**Mean nearest-neighbour distance and band gap of single layers**

The table below lists the mean nearest-neighbour distance and band gap of 9 single layers, all calculated with PBE+D3 in Quantum ESPRESSO.

```
crystal	mean nearest-neighbour distance (Å)	band gap (eV)
SrPbPCl	2.8395	1.448
CdGeCl6	2.3781	2.537
SrPbPI	2.9998	1.084
Al2SeS	2.3921	2.045
AlB3N4	1.5005	4.057
AlBN2	1.5386	3.331
CuSnO2	2.0255	0.000
SnS2	2.5913	1.555
SrPbPBr	2.9142	1.321
```

As a rule, though not always, a crystal with a larger mean nearest-neighbour distance has a smaller band gap. SrPbPCl and CuSnO2 show that the rule can fail. The mean nearest-neighbour distance is larger for SrPbPCl (2.8395 Å) than for CuSnO2 (2.0255 Å), whereas the band gap is larger for SrPbPCl (1.448 eV) than for CuSnO2 (0.000 eV). The largest band gap in the table belongs to AlB3N4 (4.057 eV), the smallest to CuSnO2 (0.000 eV).